**Single layers: net spin moment per atom, density of states near the Fermi level and band gap**

The table listed the net spin moment per atom, density of states near the Fermi level and band gap of 6 single layers, calculated with PBE in PySCF. The crystal structures had been relaxed beforehand with PBEsol.

| crystal | net moment per atom (μB) | DOS within 0.2 eV of the Fermi level (states/eV per atom) | band gap (eV) |
|---|---|---|---|
| VAlTe4 | 0.20 | 0.586 | 0.00 |
| VTe2 | 0.29 | 0.555 | 0.00 |
| FeBiSbTe4 | 0.56 | 0.580 | 0.00 |
| CrTe2 | 0.80 | 0.539 | 0.00 |
| VMn2SbS5 | 1.28 | 0.440 | 0.00 |
| VMn2SbSe5 | 1.31 | 0.462 | 0.00 |

The largest net spin moment per atom was calculated for VMn2SbSe5, at 1.31 μB, and the smallest net spin moment per atom for VAlTe4, at 0.20 μB. The table showed a tendency for crystals of larger net spin moment per atom to have a lower density of states near the Fermi level. Not every crystal followed this tendency. FeBiSbTe4, with a net spin moment per atom of 0.56 μB, had a larger net spin moment per atom than VTe2 (0.29 μB), yet its density of states near the Fermi level of 0.580 states/eV per atom was higher than the 0.555 states/eV per atom of VTe2. Divided into the 3 crystals that contain antimony and the remaining ones, the table gave mean values of net spin moment per atom of 1.05 μB and 0.43 μB.